Below are calculated values for 14 crystals of space group P3m1. The table gives the minimum optical phonon frequency and volume per atom, computed with WC in SIESTA.

```
crystal     min. optical phonon at Γ (cm⁻¹)  volume per atom (Å³)
ZnSnTeSe                                 18                  32.9
Mg2HgTe2Se                               24                  31.9
CdHgSeS                                  26                  27.4
AlGaBi2                                  27                  32.5
GaInSb2                                  30                  32.1
In2SbAs                                  32                  31.9
ZnCdSe2                                  32                  25.6
CsHfTlF6                                 34                  17.5
GaCuS2                                   59                  16.9
Si2GeSn                                  59                  24.4
LiAlS2                                   80                  19.8
CaMg2BiP                                105                  25.5
MgSnN2                                  121                  14.5
GaBPN                                   153                  11.9
```

- Of all crystals in the table, GaBPN has the highest minimum optical phonon frequency and ZnSnTeSe the lowest.
- Crystals with a larger volume per atom mostly have a lower minimum optical phonon frequency.
- CaMg2BiP and CsHfTlF6 break the tendency. With 25.5 Å³, CaMg2BiP has a larger volume per atom than CsHfTlF6, which has 17.5 Å³. Yet the minimum optical phonon frequency of CaMg2BiP, 105 cm⁻¹, is higher than that of CsHfTlF6, 34 cm⁻¹.
- Of the crystals in the table, 4 contain selenium. They average 25 cm⁻¹ in minimum optical phonon frequency. The remaining crystals average 70 cm⁻¹.
- ZnCdSe2 and CaMg2BiP have nearly the same volume per atom, 25.6 Å³ and 25.5 Å³. Their minimum optical phonon frequencies differ clearly, with 32 cm⁻¹ against 105 cm⁻¹.